For 9 point defects in crystals that contain antimony, the distance to the site's neighbours and change in volume per atom listed here come from calculations with PBEsol, carried out in VASP.

\begin{tabular}{lrrrr}
\hline
crystal & crystal structure & defect & mean distance to neighbours (Å) & change in volume (\%) \\
\hline
In2SbP & R3m & 7.14\% Sn & 2.73 & 0.906 \\
SrHfSb2Te2 & Pmm2 & P-doped, −0.75\% biaxial strain in the (100) plane, cell of 24 atoms & 3.36 & 0.769 \\
SrZrPd2Sb2 & R3m & 7.14\% Au & 2.86 & 0.729 \\
CsHgSb & P6\_3/mmc & 25\% Sn & 2.80 & 0.393 \\
AuSb2 & Pa-3 & Pb-doped, cell of 24 atoms & 2.88 & 0.392 \\
In6SbAs5 & P3m1 & 5.56\% Cd & 2.63 & -0.330 \\
Al3SbAs2 & I-4m2 & Zn-doped, cell of 30 atoms & 2.47 & -0.338 \\
Mg3SbAs & Pmm2 & 12.5\% Ge & 2.68 & -1.388 \\
FeOsSb3As & Pm & 8.33\% P & 2.64 & -2.204 \\
\hline
\end{tabular}

The largest change in volume per atom in the table belongs to In2SbP with 7.14% Sn, at 0.906 %, while FeOsSb3As with 8.33% P sits at the other end with -2.204 %. As a rule, crystals with a larger change in volume per atom here also have a larger distance to the site's neighbours, though the pattern is not without exceptions. The trend does not always hold. In2SbP with 7.14% Sn has a larger change in volume per atom than Pb-doped AuSb2 (0.906 % against 0.392 %), yet its distance to the site's neighbours is smaller: 2.73 Å compared with 2.88 Å. Also at odds with the trend are In6SbAs5 with 5.56% Cd and Mg3SbAs with 12.5% Ge. The change in volume per atom of In6SbAs5 with 5.56% Cd is larger (-0.330 % against -1.388 % for Mg3SbAs with 12.5% Ge), and yet Mg3SbAs with 12.5% Ge shows a distance to the site's neighbours of 2.68 Å while that of In6SbAs5 with 5.56% Cd is 2.63 Å, so it is In6SbAs5 with 5.56% Cd whose distance to the site's neighbours is smaller.